This table contains calculated mean nearest-neighbour distance and formation energy for 8 crystals that contain bismuth. Method: r2SCAN. Program: GPAW 26.7.0. Mean atomic masses are taken from the formulas, not from the calculations.

```
crystal,structure,mean nearest-neighbour distance (Å),formation energy (eV/atom),mean atomic mass (u)
Si3Bi5,Pm-3m,3.03,0.487,141.14
BiTe,zinc blende,3.11,0.246,168.29
InAgBi2,P-6m2,2.99,0.094,160.16
B12Bi2SbAs3P6,Pm,2.04,0.001,45.00
NbBiTe4,Imma,2.86,-0.299,135.38
YBi,rock salt,3.16,-1.154,148.94
YBi3Cl12,Im-3m,2.66,-1.427,71.33
TiRu2BiO6,R3,2.01,-1.536,55.50
```

A higher mean atomic mass mostly goes with a larger mean nearest-neighbour distance in this set. An exception is BiTe: its mean atomic mass is higher than that of YBi (168.29 u against 148.94 u), but its mean nearest-neighbour distance is smaller (3.11 Å against 3.16 Å). Across the table, the mean nearest-neighbour distance ranges from 2.01 Å for TiRu2BiO6 to 3.16 Å for YBi.